## Density of states near the Fermi level, formation energy and volume per atom of crystals of space group R3m that contain carbon

For 12 crystals of space group R3m that contain carbon, the table gives the density of states near the Fermi level, formation energy and volume per atom as calculated with LDA in VASP. Compared with measurement, LDA usually gives slightly smaller volumes and therefore slightly higher densities.

```
crystal	DOS within 0.2 eV of the Fermi level (states/eV per atom)	formation energy (eV/atom)	volume per atom (Å³)
Ti3V2C2N3	0.444	-1.47	8.9
HfVCN	0.429	-1.25	10.0
TaSi4C5	0.285	-0.09	10.9
HfTaCN	0.286	-1.37	11.1
HfNbCN	0.320	-1.38	11.1
ZrHfCN	0.236	-1.64	11.8
Zr2Hf2C3N	0.161	-1.32	12.1
TaMoSiC	0.778	-0.27	13.1
Si3Ge2Sn2C3	0.170	0.33	15.8
GeSn5C4	0.348	0.79	17.6
Si3Sn2Pb2C3	0.229	0.35	17.8
Ge9C	0.077	0.28	20.1
```

With 20.1 Å³, Ge9C tops the table in volume per atom, and Ti3V2C2N3 comes last with 8.9 Å³. The formation energy mostly increases along with the volume per atom: a larger volume per atom usually comes with a higher formation energy. Compared with HfVCN, ZrHfCN has a larger volume per atom (11.8 Å³ against 10.0 Å³) but a lower formation energy (-1.64 eV/atom against -1.25 eV/atom), contrary to the trend.